**Computed lattice parameter a, elastic constant C12 and Young's modulus for crystals of space group Fd-3m that contain oxygen**

This table lists 9 crystals of space group Fd-3m that contain oxygen. For each one it gives the lattice parameter a, elastic constant C12 and Young's modulus. All values were calculated with PBEsol in the unnamed code.

\begin{tabular}{lrrr}
\hline
crystal & a (Å) & C12 (GPa) & Young's modulus (GPa) \\
\hline
Y2Mn2O7 & 9.85 & 137 & 290.77 \\
Lu2Sn2O7 & 10.29 & 107 & 250.70 \\
Lu2Mn2O7 & 9.76 & 140 & 299.51 \\
Lu2Hf2O7 & 10.32 & 108 & 248.69 \\
Ni3O4 & 8.01 & 193 & 163.71 \\
Lu2Ge2O7 & 9.82 & 122 & 310.93 \\
La2Zr2O7 & 10.74 & 114 & 224.49 \\
Lu2Ti2O7 & 9.96 & 125 & 270.95 \\
Mn2Sb2O7 & 9.95 & 134 & 227.39 \\
\hline
\end{tabular}

Put the elastic constant C12 next to the lattice parameter a. Mostly, when one goes up, the other goes down. The trend isn't perfect. Compare La2Zr2O7 with Lu2Sn2O7. Elastic constant C12: 114 GPa and 107 GPa. Lattice parameter a: 10.74 Å and 10.29 Å. So La2Zr2O7 has the higher elastic constant C12, but its lattice parameter a is larger. For the lattice parameter a, the two ends are La2Zr2O7 at 10.74 Å and Ni3O4 at 8.01 Å.